Here we look at 14 crystals of space group P3m1 that contain tin. For each one, the minimum optical phonon frequency, elastic constant C13 and bulk modulus were computed with PET-OMAD-S, using UPET, and the results are collected in the table.

| crystal | min. optical phonon at Γ (cm⁻¹) | C13 (GPa) | bulk modulus (GPa) |
|---|---|---|---|
| PdPtSnSb | 81.8 | 91.74 | 120.0 |
| Si3Ge2SnC2 | 64.6 | 60.37 | 105.2 |
| AuPdSnSb | 66.1 | 76.25 | 98.6 |
| InCuAu2Sn | 50.6 | 63.92 | 90.6 |
| Cu3Au3Sn5Bi | 33.1 | 60.35 | 83.0 |
| SiGe4Sn | 40.9 | 34.76 | 61.3 |
| CdSn2Se2S | 58.7 | 49.62 | 59.6 |
| Ge11Sn | 32.0 | 29.14 | 57.9 |
| Si2Ge3Sn3 | 29.6 | 31.57 | 56.2 |
| Ge2SnSe2S | 61.2 | 35.00 | 46.0 |
| MgSnAs2 | 46.3 | 25.10 | 44.6 |
| Ge2SnPb | 22.8 | 26.47 | 44.4 |
| GeSn2Se2S | 41.6 | 34.15 | 43.2 |
| GeSnPb4 | 12.9 | 23.29 | 32.4 |

Scanning the elastic constant C13 column, you will find the largest value for PdPtSnSb, at 91.74 GPa, and the smallest for GeSnPb4, at 23.29 GPa. There is a tendency here, though not a strict law. A higher bulk modulus generally goes with a higher elastic constant C13. Not every pair follows this rule. Ge11Sn has a higher bulk modulus than Ge2SnSe2S (57.9 GPa against 46.0 GPa), yet its elastic constant C13 is lower: 29.14 GPa against 35.00 GPa.

It is worth remembering that not all of these crystals may be possible to make. Calculations like these cannot tell us that, and some exist only on paper.